### Crystals that contain titanium: density, longitudinal speed of sound and elastic constant C13

For 6 crystals that contain titanium, the density, longitudinal speed of sound and elastic constant C13 given below were calculated with SevenNet-0, using SevenNet.

| crystal | structure | density (g/cm³) | longitudinal speed of sound (km/s) | C13 (GPa) |
|---|---|---|---|---|
| TiMoC | I-4m2 | 6.745 | 7.0 | 108 |
| ZrTiMoN3 | I4mm | 7.137 | 6.8 | 128 |
| Ti4CrN5 | R-3m | 5.422 | 8.4 | 213 |
| ZrTiNbO6 | P3m1 | 5.774 | 7.5 | 171 |
| TiTaW2 | P4mm | 15.048 | 3.9 | 174 |
| HfTi3CN3 | P4mm | 7.520 | 7.9 | 125 |

- The density ranges from 5.422 g/cm³ for Ti4CrN5 to 15.048 g/cm³ for TiTaW2.
- Crystals with a higher density generally have a lower longitudinal speed of sound.
- HfTi3CN3 and TiMoC are one exception. HfTi3CN3 has the higher density of the two, 7.520 g/cm³ compared with 6.745 g/cm³, while its longitudinal speed of sound, 7.9 km/s, is higher than that of TiMoC, 7.0 km/s.